**Mean nearest-neighbour distance, ionisation energy, electron affinity and layer spacing of sheets that contain tellurium, calculated values**

Below are 9 sheets that contain tellurium with their mean nearest-neighbour distance, ionisation energy, electron affinity and layer spacing. The values were calculated with LDA, using VASP.

```
crystal,form,mean nearest-neighbour distance (Å),ionisation energy (eV),electron affinity (eV),layer spacing (Å)
InTe,3 layers,2.779,5.0,4.4,8.667
In2TeSe,2 layers,2.710,5.6,4.8,8.696
Bi2Te2S,3 layers,2.984,5.2,4.9,9.717
Sb2Te3,2 layers,3.008,4.9,4.6,9.898
Sb2TeSe2,"parallel, Se over Se",2.848,5.4,4.9,10.527
Bi2Te3,"turned 180°, Te over Te",3.069,5.3,4.6,11.245
GeBi2Te4,2 layers,3.000,4.9,4.5,13.502
SnSb2Te4,2 layers,3.030,4.8,4.5,13.526
PbBi2Te4,2 layers,3.098,5.2,4.7,13.729
```

Of the crystals in the table, PbBi2Te4 has the largest layer spacing, 13.729 Å, and InTe the smallest layer spacing, 8.667 Å. As a tendency, a larger layer spacing goes with a larger mean nearest-neighbour distance. Not every pair follows the tendency. In2TeSe has a larger layer spacing than InTe (8.696 Å against 8.667 Å), yet its mean nearest-neighbour distance of 2.710 Å is smaller than the 2.779 Å of InTe. The 4 crystals that contain bismuth have a mean layer spacing of 12.048 Å. For the others the mean is 10.263 Å.